Summary of distance to the site's neighbours, change in volume per atom and maximum gap near the Fermi level for point defects in crystals that contain germanium

Listed are 14 point defects in crystals that contain germanium with their distance to the site's neighbours, change in volume per atom and maximum gap near the Fermi level, as calculated by PBE in Quantum ESPRESSO.

```
crystal      crystal structure                      defect  mean distance to neighbours (Å)  change in volume (%)  max. gap near the Fermi level (eV)
Zr2TiGeO8                 Pmmm                      25% La                           2.3311                  5.36                                1.82
Hf3Ge3N8                    R3   S-doped, cell of 28 atoms                           2.4306                  5.07                                1.29
Si5GeN8                     Pm   S-doped, cell of 28 atoms                           2.1789                  4.91                                1.80
Si3Ge3N8                   P-6                     12.5% O                           1.9584                  3.87                                2.07
Al4GeO8                   C2/m                      25% Zn                           1.9266                  3.72                                3.01
MgZnGeO4                  Imma  Au-doped, cell of 28 atoms                           2.2925                  3.44                                0.47
SiGeO4                      Cc                    16.7% Al                           1.7508                  2.54                                3.91
TiGeO4                    Cmmm  Nb-doped, cell of 24 atoms                           1.9983                  1.88                                1.25
Si5Ge7N16                   P1   O-doped, cell of 28 atoms                           1.9346                  1.73                                1.85
RbKAl2Ge2O8                 P3                     4.17% H                           1.8661                  1.56                                2.82
Si3GeSn2N8                  Pm                     6.25% C                           1.9666                  1.13                                0.82
Si6GeC5                   P31m   P-doped, cell of 36 atoms                           2.0370                  0.20                                0.68
SiGe3O8                   P2/m                    8.33% Al                           1.9061                 -0.22                                2.16
Si11Ge                   P-4m2                     4.55% B                           2.0818                 -3.77                                0.42
```

Crystals with a larger maximum gap near the Fermi level tend to have a smaller distance to the site's neighbours, though not without exceptions. An exception is seen for Zr2TiGeO8 with 25% La and Si3GeSn2N8 with 6.25% C: Zr2TiGeO8 with 25% La has the larger maximum gap near the Fermi level of the two (1.82 eV against 0.82 eV), yet its distance to the site's neighbours is larger (2.3311 Å against 1.9666 Å). Another exception is given by S-doped Hf3Ge3N8 and Si11Ge with 4.55% B. Although S-doped Hf3Ge3N8 has a larger maximum gap near the Fermi level than Si11Ge with 4.55% B, 1.29 eV versus 0.42 eV, a distance to the site's neighbours of 2.4306 Å is computed for it, which is larger than the 2.0818 Å of Si11Ge with 4.55% B. Among the 7 crystals that contain oxygen, the maximum gap near the Fermi level averages 2.21 eV, against 1.28 eV among the others.